Calculated minimum optical phonon frequency, Fermi velocity, maximum zone-centre phonon frequency without LO shift and mean nearest-neighbour distance of crystals of space group F-43m

We ran LDA calculations in GPAW on 15 crystals of space group F-43m and collected their minimum optical phonon frequency, Fermi velocity, maximum zone-centre phonon frequency without LO shift and mean nearest-neighbour distance in the table below.

```
crystal,min. optical phonon at Γ (cm⁻¹),mean Fermi velocity (×10⁵ m/s),"max. phonon at Γ, no LO shift (cm⁻¹)",mean nearest-neighbour distance (Å)
MgAgPdSn,85.8,10.982,227.02,2.8001
TaRuWMo,122.8,4.147,233.85,2.6962
Fe2CoGe,223.8,3.425,271.31,2.4149
TiTaRuW,162.0,4.882,292.67,2.6849
LiMgAgSn,119.9,8.858,308.62,2.8371
Li2InCd,131.1,11.279,330.87,2.8298
LiZnPtSn,123.2,9.964,334.75,2.6995
LiAgPtSn,129.0,10.597,335.71,2.7414
Li2AgSn,133.0,10.463,351.51,2.7680
Li2AuSn,122.2,10.807,352.85,2.7572
LiMgPdSn,134.2,9.875,356.30,2.7508
LiMgRhSn,152.3,7.886,376.55,2.7210
Li2AlAg,190.0,10.100,415.41,2.6617
Li2AlPt,215.0,8.748,453.77,2.5748
Li2AlRh,238.0,7.906,457.63,2.5495
```

The mean nearest-neighbour distance ranges from 2.4149 Å for Fe2CoGe up to 2.8371 Å for LiMgAgSn. The mean nearest-neighbour distance and the minimum optical phonon frequency mostly move in opposite directions here, with a few crystals out of step. An exception to watch for is Li2AgSn. Its mean nearest-neighbour distance of 2.7680 Å is above the 2.6962 Å of TaRuWMo, and still its minimum optical phonon frequency (133.0 cm⁻¹) is higher than that of TaRuWMo (122.8 cm⁻¹).